### Calculated surface energy, density of states near the Fermi level and work function of films that contain rhodium

The table below lists the surface energy, density of states near the Fermi level and work function of 10 films that contain rhodium, all calculated with r2SCAN in VASP.

| crystal | crystal structure | film | surface energy (J/m²) | DOS within 0.2 eV of the Fermi level (states/eV per atom) | work function (eV) |
|---|---|---|---|---|---|
| ThRhSi3(100) | I4mm | 6.4 Å | 1.3 | 0.487 | 3.9 |
| RhPb2(101) | I4/mcm | 4.4 Å | 0.6 | 0.745 | 4.1 |
| YRh2Ge2(100) | I4/mmm | 8.2 Å | 1.7 | 0.538 | 4.2 |
| NbRh(110) | P4/mmm | 8.0 Å | 2.7 | 1.122 | 4.4 |
| MnRhSb(110) | half-Heusler | 6.4 Å | 1.2 | 0.596 | 4.4 |
| ThRh2Si2(100) | I4/mmm | 4.1 Å | 1.9 | 0.858 | 4.4 |
| HfRh3(111) | Cu3Au type | 4.5 Å | 2.3 | 1.059 | 4.5 |
| TaAl5Rh4(110) | P4/mmm | 6.2 Å | 2.1 | 0.613 | 4.7 |
| RhW(100) | Pmma | 13.2 Å | 2.6 | 0.708 | 4.8 |
| RhRu(001) | C2/m | 16.5 Å | 2.7 | 1.217 | 5.0 |

As a rule, though not without exceptions, a larger work function goes together with a higher surface energy in this table. A case that runs against it is TaAl5Rh4(110), whose work function of 4.7 eV exceeds the 4.4 eV of NbRh(110), while its surface energy of 2.1 J/m² is lower than the value for NbRh(110), 2.7 J/m². The work function is largest for RhRu(001), at 5.0 eV, and smallest for ThRhSi3(100), at 3.9 eV.